In the table, calculated values of the minimum direct gaps are given for 6 crystals of space group P4/mmm that contain oxygen. The calculations were performed with VASP at the r2SCAN level. The crystal structures had been relaxed beforehand with PBE. The mean atomic mass was determined from the formula of each crystal, not from the calculations.

| crystal | minimum direct gap (eV) | mean atomic mass (u) |
|---|---|---|
| SrSi2PbO6 | 3.878 | 44.70 |
| LaAl2BiO6 | 3.568 | 49.78 |
| Ti2SnPbO6 | 1.587 | 51.76 |
| Ba3Zr2SnO9 | 3.251 | 57.14 |
| CsZr2BiO6 | 2.938 | 62.03 |
| NbInPb2O6 | 2.081 | 71.81 |

A tendency is observed for the mean atomic mass to be lower where the minimum direct gap is larger. A departure from this tendency is seen for CsZr2BiO6 and Ti2SnPbO6. Although the minimum direct gap of CsZr2BiO6 (2.938 eV) is larger than that of Ti2SnPbO6 (1.587 eV), its mean atomic mass is higher, at 62.03 u against 51.76 u.